Computed longitudinal speed of sound, Poisson's ratio and volume per atom in crystals that contain antimony

We calculated the longitudinal speed of sound, Poisson's ratio and volume per atom of 17 crystals that contain antimony with PET-MAD-S 1.6 in UPET 0.3.1 and give the results in the table.

```
crystal           structure  longitudinal speed of sound (km/s)  Poisson's ratio  volume per atom (Å³)
Li2VSbO6                R-3                                 7.9            0.233                 9.693
Ga5SbAs4                 Cm                                 4.6            0.235                23.946
Ga5In3Sb8              P3m1                                 3.8            0.261                31.197
AlGa4Sb5               Imm2                                 4.1            0.263                29.039
AlGa2InSb4             P3m1                                 4.0            0.266                30.546
MgSn2Sb2               R-3m                                 3.5            0.266                28.502
Ga3In3SbAs5              Cm                                 4.2            0.268                26.486
Ga4CdSb4Se              R3m                                 3.9            0.272                28.923
Al5In2Sb4AsP2            Cm                                 4.7            0.273                27.015
Al2GaSb3              I-4m2                                 4.3            0.274                29.343
AlGaIn2SbAs3           Amm2                                 4.3            0.275                27.044
In3SbAs2               P2/m                                 3.8            0.282                24.740
AlInSbAs               Pmm2                                 4.3            0.291                28.691
In4SbP3               P-43m                                 4.3            0.303                27.835
In2SbP                  R3m                                 4.0            0.305                30.111
MgAuSb         half-Heusler                                 3.6            0.320                22.705
Cu2AgSbS4             I-42m                                 4.5            0.355                20.853
```

- The Poisson's ratio ranges from 0.233 for Li2VSbO6 up to 0.355 for Cu2AgSbS4.
- There is no clear connection here between the Poisson's ratio and the volume per atom.
- Li2VSbO6 and Ga5SbAs4 have nearly the same Poisson's ratio, 0.233 and 0.235, yet their volumes per atom clearly differ: 9.693 Å³ and 23.946 Å³.
- The mean Poisson's ratio is 0.264 for the 8 crystals that contain gallium and 0.292 for those that do not.